# Table of mean nearest-neighbour distance and density of states near the Fermi level for sheets that contain tellurium

PBE+D3(BJ) calculations in VASP 6.6.1 supplied the mean nearest-neighbour distance and density of states near the Fermi level of the 9 sheets that contain tellurium in the following table.

```
crystal                    form  mean nearest-neighbour distance (Å)  DOS within 0.2 eV of the Fermi level (states/eV per atom)
Pt2Te2SeS              3 layers                                 2.58                                                       0.30
NbTeSe             single layer                                 2.66                                                       1.04
PtTeS                  4 layers                                 2.54                                                       0.28
NiTe                   3 layers                                 2.48                                                       0.69
TiWMo2Te8              2 layers                                 2.73                                                       0.40
IrTe2                  2 layers                                 2.66                                                       0.68
HfTeS      parallel, Te over Hf                                 2.65                                                       0.22
WTe2                   3 layers                                 2.75                                                       0.20
In2Te3                 3 layers                                 2.94                                                       0.32
```

Whether the density of states near the Fermi level is high or low tells little about the mean nearest-neighbour distance of these crystals.